Computed lattice parameter a and minimum direct gap, crystals of space group I-42d

This table gives calculated lattice parameter a and minimum direct gap of 6 crystals of space group I-42d. The calculations were done with SCAN+rVV10 in VASP 6.6.1. Mean atomic mass follows from the formula alone and is not a result of the calculations.

| crystal | a (Å) | minimum direct gap (eV) | mean atomic mass (u) |
|---|---|---|---|
| SiTe2 | 6.373 | 1.746 | 94.43 |
| CdSiAs2 | 5.888 | 1.052 | 72.58 |
| BeSnAs2 | 5.591 | 1.060 | 69.39 |
| CdGeP2 | 5.728 | 1.180 | 61.75 |
| CdSiP2 | 5.660 | 1.568 | 50.61 |
| SiO2 | 4.906 | 6.467 | 20.03 |

For most crystals, the larger the lattice parameter a, the higher the mean atomic mass. CdGeP2 and BeSnAs2 go against this. CdGeP2 has the larger lattice parameter a (5.728 Å against 5.591 Å), yet its mean atomic mass, 61.75 u, is lower than that of BeSnAs2, 69.39 u. No crystal in the table exceeds the lattice parameter a of SiTe2, 6.373 Å, and none falls below that of SiO2, 4.906 Å.